### Values of minimum direct gaps in crystals of space group R3m

Calculated minimum direct gaps (method PBEsol, code Quantum ESPRESSO) are tabulated for 15 crystals of space group R3m. Mean atomic masses are taken from the chemical formula, not calculated.

```
crystal      minimum direct gap (eV)  mean atomic mass (u)
Ba2HF3                           4.1                 55.44
RbLiIBr                          3.5                 74.80
AlGaO3                           3.0                 28.94
ZrTiGe2O6                        2.6                 38.03
AlAgS2                           1.7                 49.74
GeSnN2                           1.4                 54.84
Y3AlInN5                         1.4                 47.86
ZnBe2Cd2Te5                      1.2                 94.62
Zn3Ga2O6                         1.0                 39.23
VCoNiSi3                         0.9                 42.14
Zn4Cd3Se3S4                      0.7                 68.85
Al5Sb2As2P                       0.6                 55.92
Cd4Se3S                          0.5                 89.83
Mg2Cd3O5                         0.3                 46.58
AlGa4P4N                         0.2                 44.38
```

Sorting by minimum direct gap leaves the mean atomic mass without a recognizable pattern.